The table below lists the outward shift of the neighbours, defect formation energy and maximum atomic spin moment of 9 indium vacancies in crystals that contain nitrogen, calculated with PBEsol in VASP 6.6.1.

| crystal | crystal structure | defect | mean outward shift of neighbours (Å) | defect formation energy (eV) | max. spin moment of an atom (μB) |
|---|---|---|---|---|---|
| Sc2Al2InN5 | R-3m | In vacancy, cell of 39 atoms | 0.086 | 4.19 | 0.102 |
| ScInN2 | P3m1 | In vacancy, cell of 35 atoms | 0.182 | 6.73 | 0.435 |
| Ga2InN3 | P6_3mc | In vacancy, cell of 35 atoms | 0.045 | 5.88 | 0.489 |
| GaInN2 | P-4m2 | In vacancy, cell of 31 atoms | 0.120 | 5.96 | 0.423 |
| AlIn5N6 | P3m1 | In vacancy (site 3 of 5), cell of 35 atoms | 0.144 | 6.32 | 0.477 |
| GaIn7N8 | P3m1 | In vacancy (site 1 of 7), cell of 47 atoms | 0.181 | 6.40 | 0.482 |
| Al2GaIn3N6 | P31m | In vacancy, cell of 35 atoms | 0.049 | 6.14 | 0.455 |
| Al2GaInN4 | Pm | In vacancy, cell of 31 atoms | 0.044 | 5.85 | 0.435 |
| AlGaIn6N8 | P3m1 | In vacancy (site 2 of 2), cell of 31 atoms | 0.200 | 6.11 | 0.498 |

The crystals the In vacancy in ScInN2 and the In vacancy in Sc2Al2InN5 mark the two ends of the range in defect formation energy, with 6.73 eV and 4.19 eV, respectively. Crystals with a higher defect formation energy tend to have a larger outward shift of the neighbours as well, although the relation is not strict.

The trend does not hold for all pairs. The defect formation energy of the In vacancy in Ga2InN3 is higher than that of the In vacancy in Sc2Al2InN5 (5.88 eV against 4.19 eV), but its outward shift of the neighbours is smaller (0.045 Å against 0.086 Å). With a defect formation energy of 6.14 eV, the In vacancy in Al2GaIn3N6 is nearly matched by the In vacancy in AlGaIn6N8 (6.11 eV) in this respect, yet the outward shift of the neighbours differs markedly, being 0.049 Å for the In vacancy in Al2GaIn3N6 and 0.200 Å for the In vacancy in AlGaIn6N8.

All defects considered are neutral. Their energies refer to atoms exchanged with the pure elements.